Calculated formation energy and mean nearest-neighbour distance for crystals that contain carbon

For 8 crystals that contain carbon, formation energy and mean nearest-neighbour distance were calculated with PBEsol using VASP. The results are given below.

```
crystal	structure	formation energy (eV/atom)	mean nearest-neighbour distance (Å)
RuMoCN	P-6m2	0.1622	2.132
Ta5Nb2WC6	Pm	-0.5235	2.174
Ta2W2CN3	Cm	-0.3791	1.966
AlCdNi6C2	P4/mmm	-0.1673	2.028
ZrHf2C3	P2_1/m	-0.9979	2.307
ScTaInC	P-6m2	-0.6060	2.416
ZrHf4C5	R-3m	-1.0126	2.306
ZrNb2Mo3C6	P2/m	-0.3296	2.177
```

Mean nearest-neighbour distance ranges from 1.966 Å for Ta2W2CN3 to 2.416 Å for ScTaInC. Formation energy and mean nearest-neighbour distance tend to move in opposite directions in this table. RuMoCN and Ta2W2CN3 deviate from this tendency. RuMoCN has the higher formation energy of the two (0.1622 eV/atom against −0.3791 eV/atom), yet its mean nearest-neighbour distance is larger than that of Ta2W2CN3 (2.132 Å against 1.966 Å). ScTaInC and ZrHf4C5 also run counter to the tendency. Of the two, ScTaInC has the higher formation energy (−0.6060 eV/atom versus −1.0126 eV/atom), while its mean nearest-neighbour distance is larger (2.416 Å versus 2.306 Å).